### Table: volume per atom, Debye temperature, bulk modulus and elastic constant C33 for crystals of three elements

The table below lists the volume per atom, Debye temperature, bulk modulus and elastic constant C33 of 10 crystals of three elements, which I calculated with SevenNet-0 in SevenNet.

```json
[
  {"crystal": "ScInN2", "structure": "P4/nmm", "volume per atom (Å³)": 12.222, "elastic Debye temperature (K)": 545.62, "bulk modulus (GPa)": 180, "C33 (GPa)": 254},
  {"crystal": "HfCrC2", "structure": "R-3m", "volume per atom (Å³)": 10.441, "elastic Debye temperature (K)": 499.70, "bulk modulus (GPa)": 191, "C33 (GPa)": 343},
  {"crystal": "Ca4OF6", "structure": "P4_2/nmc", "volume per atom (Å³)": 14.934, "elastic Debye temperature (K)": 470.90, "bulk modulus (GPa)": 74, "C33 (GPa)": 130},
  {"crystal": "LiAgO", "structure": "P4/mmm", "volume per atom (Å³)": 12.310, "elastic Debye temperature (K)": 353.85, "bulk modulus (GPa)": 76, "C33 (GPa)": 295},
  {"crystal": "LaCe2O3", "structure": "P-3m1", "volume per atom (Å³)": 16.090, "elastic Debye temperature (K)": 342.68, "bulk modulus (GPa)": 135, "C33 (GPa)": 198},
  {"crystal": "CoNiCu2", "structure": "I-4m2", "volume per atom (Å³)": 11.385, "elastic Debye temperature (K)": 337.31, "bulk modulus (GPa)": 167, "C33 (GPa)": 196},
  {"crystal": "LiInO", "structure": "P4/mmm", "volume per atom (Å³)": 13.856, "elastic Debye temperature (K)": 316.14, "bulk modulus (GPa)": 61, "C33 (GPa)": 234},
  {"crystal": "Ba2MgS3", "structure": "P-6", "volume per atom (Å³)": 38.891, "elastic Debye temperature (K)": 219.41, "bulk modulus (GPa)": 31, "C33 (GPa)": 40},
  {"crystal": "Eu2SeO", "structure": "R-3m", "volume per atom (Å³)": 22.316, "elastic Debye temperature (K)": 200.73, "bulk modulus (GPa)": 63, "C33 (GPa)": 97},
  {"crystal": "Ba2ZnS3", "structure": "P-6", "volume per atom (Å³)": 37.678, "elastic Debye temperature (K)": 164.09, "bulk modulus (GPa)": 25, "C33 (GPa)": 39}
]
```

On the whole, crystals with a larger volume per atom have a lower bulk modulus, though the rule is not strict. Compare LaCe2O3 and LiInO. The volume per atom is 16.090 Å³ for LaCe2O3 and 13.856 Å³ for LiInO, the bulk modulus 135 GPa and 61 GPa. Here the crystal with the larger volume per atom has the higher bulk modulus, contrary to the trend. The bulk modulus ranges from 25 GPa for Ba2ZnS3 up to 191 GPa for HfCrC2. For ScInN2 and LiAgO the volume per atom is nearly the same, 12.222 Å³ and 12.310 Å³, whereas the bulk modulus is clearly different, 180 GPa and 76 GPa.